For 13 crystals of 5 elements, effective electron mass and band gap were calculated with PBE, using GPAW. The results are collected below. Before these calculations, the structures were relaxed with r2SCAN.

```
crystal	structure	electron mass (mₑ)	band gap (eV)
Sr2CaMgC4O12	Pm	2.0	4.50
BaSrHfGeO6	F-43m	0.4	4.28
ZrHfTiPb3O9	P3m1	1.5	2.78
Mg3ZnBe2Cd2S8	P2	0.2	2.64
Mg3Zn2BeCd2S8	Cmm2	0.2	2.40
Hf2TiSnPb4O12	I4mm	0.3	2.37
YZn2InSi2N6	P1	0.3	1.89
ZnBe5Cd3Hg3S12	P31m	0.2	0.81
K2SnI4BrCl	I4mm	0.5	0.54
Rb2SnI4BrCl	I4mm	0.4	0.49
Cs2SnI4BrCl	I4mm	0.4	0.46
Zn2CdSnTe2Se2	Cmm2	0.4	0.44
CsRbSiI5Br	Imm2	0.4	0.31
```

Sr2CaMgC4O12 has the largest band gap in the table (4.50 eV), and CsRbSiI5Br has the smallest band gap (0.31 eV). Knowing the effective electron mass of a crystal in this table says little about its band gap. In K2SnI4BrCl 0.54 eV, Rb2SnI4BrCl 0.49 eV, Cs2SnI4BrCl 0.46 eV, each step down the group lowers the band gap.

Not every crystal here is known to exist outside calculations, and this kind of calculation does not show which ones can be made.